### Computed density, mean nearest-neighbour distance and maximum zone-centre phonon frequency without LO shift for crystals that contain carbon

Below are the density, mean nearest-neighbour distance and maximum zone-centre phonon frequency without LO shift of 9 crystals that contain carbon, obtained from PET-OMAD-S calculations in UPET 0.3.1.

```
crystal     structure  density (g/cm³)  mean nearest-neighbour distance (Å)  max. phonon at Γ, no LO shift (cm⁻¹)
ZrTa2C3          Immm           11.845                                 2.23                                644.37
Ta4Ge3C         P-43m            9.523                                 2.21                                647.76
HfNb5C3N3          Cm            9.090                                 2.18                                678.94
Ta3VMoC5          R3m           12.022                                 2.17                                694.61
WMoC           Pmn2_1           13.198                                 2.10                                684.27
ZrSi3Ge2C2       Cmm2            4.457                                 2.05                                765.49
Sc2H2C          I-4m2            2.042                                 2.02                               1592.92
LiAuB2C2         Imm2            7.184                                 1.82                               1119.42
CO2          P4_12_12            3.236                                 1.37                               1237.47
```

Ordered by maximum zone-centre phonon frequency without LO shift, the crystals fall roughly into the reverse order of density. The trend does not hold for Ta3VMoC5 relative to Ta4Ge3C. The maximum zone-centre phonon frequency without LO shift is higher for Ta3VMoC5 (694.61 cm⁻¹) than for Ta4Ge3C (647.76 cm⁻¹), while the density is higher for Ta3VMoC5 (12.022 g/cm³) than for Ta4Ge3C (9.523 g/cm³). Another counterexample concerns WMoC and ZrTa2C3. Although WMoC has the higher maximum zone-centre phonon frequency without LO shift of the two (684.27 cm⁻¹ versus 644.37 cm⁻¹), its density is higher (13.198 g/cm³ versus 11.845 g/cm³). A mean density of 11.130 g/cm³ is found for the 3 crystals that contain tantalum, compared with 6.535 g/cm³ for all others.